Table of calculated density of states near the Fermi level, change in volume per atom and distance to the site's neighbours for point defects in crystals that contain molybdenum

Calculations with PBEsol, carried out in VASP, provided the density of states near the Fermi level, change in volume per atom and distance to the site's neighbours of the 13 point defects in crystals that contain molybdenum given in the table.

\begin{tabular}{lrrrrr}
\hline
crystal & crystal structure & defect & DOS within 0.4 eV of the Fermi level (states/eV per atom) & change in volume (\%) & mean distance to neighbours (Å) \\
\hline
MoGe2 & Pnma & 25\% W & 0.14 & 0.1 & 2.663 \\
NbMoN2 & P-3m1 & In-doped, cell of 32 atoms & 0.38 & 1.7 & 2.318 \\
ReMoTe2S2 & Imm2 & I-doped, cell of 24 atoms & 0.39 & 1.8 & 2.621 \\
Al10CoMo & R-3 & 2.5\% Zn & 0.45 & -0.3 & 2.778 \\
MoSiC2 & P6\_3mc & 6.25\% P & 0.46 & 2.8 & 2.168 \\
MoN & P6\_3/mmc & 6.25\% Cl & 0.47 & 2.9 & 2.319 \\
WMo & Cmmm & 25\% Nb & 0.49 & 1.3 & 2.735 \\
Mo2C & Pbcn & 12.5\% Si & 0.60 & 4.1 & 2.324 \\
NbMo2 & CdI2 type & 16.7\% Sn, +2.4\% biaxial strain in the (0001) plane & 0.66 & 0.8 & 2.835 \\
ReMo3 & P4/mmm & 4.17\% Ta & 0.80 & 0.4 & 2.722 \\
Mo3Sb7 & Im-3m & 16.7\% W & 0.82 & 0.1 & 2.826 \\
Ti2Mo5 & Fmmm & 10\% Ta & 0.90 & 1.2 & 2.771 \\
Co2Mo & I4\_1/amd & Ta-doped, −1.2\% biaxial strain in the (001) plane, cell of 24 atoms & 1.57 & 0.4 & 2.749 \\
\hline
\end{tabular}

The distance to the site's neighbours ranges from 2.168 Å for MoSiC2 with 6.25% P to 2.835 Å for NbMo2 with 16.7% Sn. Where the distance to the site's neighbours is larger, the change in volume per atom is mostly smaller. One deviation from the trend is found when Ti2Mo5 with 10% Ta is compared with MoGe2 with 25% W: with a larger distance to the site's neighbours (2.771 Å against 2.663 Å), Ti2Mo5 with 10% Ta nevertheless has a change in volume per atom that is larger (1.2 % against 0.1 %). A similar distance to the site's neighbours does not imply a similar change in volume per atom, as the comparison of In-doped NbMoN2 (2.318 Å, 1.7 %) with Mo2C with 12.5% Si (2.324 Å, 4.1 %) shows.